# Films with (11-20) faces: surface energy, band gap and mean nearest-neighbour distance

For this report, the surface energy, band gap and mean nearest-neighbour distance of 11 films with (11-20) faces were calculated with PBE using Quantum ESPRESSO 7.5, and the results are collected in the following table.

```
crystal,crystal structure,film,surface energy (J/m²),band gap (eV),mean nearest-neighbour distance (Å)
SrCaCu2Sb2(11-20),P-3m1,6.8 Å,0.81,0.3,2.753
AlCu(11-20),WC type,8.4 Å,1.09,0.0,2.499
GePb2C(11-20),R3m,4.1 Å,0.36,0.5,2.365
Ga3AsPN(11-20),P3m1,5.6 Å,0.47,0.8,2.169
ZrRuN2(11-20),R-3m,9.9 Å,2.67,0.0,2.132
NbN(11-20),WC type,5.9 Å,2.80,0.0,2.119
WMoN2(11-20),P6_3/mmc,7.2 Å,2.40,0.0,2.108
NbWCN(11-20),P3m1,4.4 Å,3.20,0.0,2.086
TaVC2(11-20),R-3m,7.7 Å,3.21,0.0,2.060
Ti2O(11-20),CdI2 type,4.5 Å,2.07,0.0,1.989
ZnGeN2(11-20),R3m,9.7 Å,1.05,0.3,1.865
```

At 3.21 J/m², the surface energy of TaVC2(11-20) is the highest in the table, whereas GePb2C(11-20) has the lowest surface energy, with 0.36 J/m². The band gap and the surface energy appear to be inversely linked, since a larger band gap generally comes with a lower surface energy in this set. Ga3AsPN(11-20) does not follow this trend, however: its band gap is larger than that of GePb2C(11-20) (0.8 eV against 0.5 eV), yet its surface energy, 0.47 J/m², is higher than the 0.36 J/m² of GePb2C(11-20).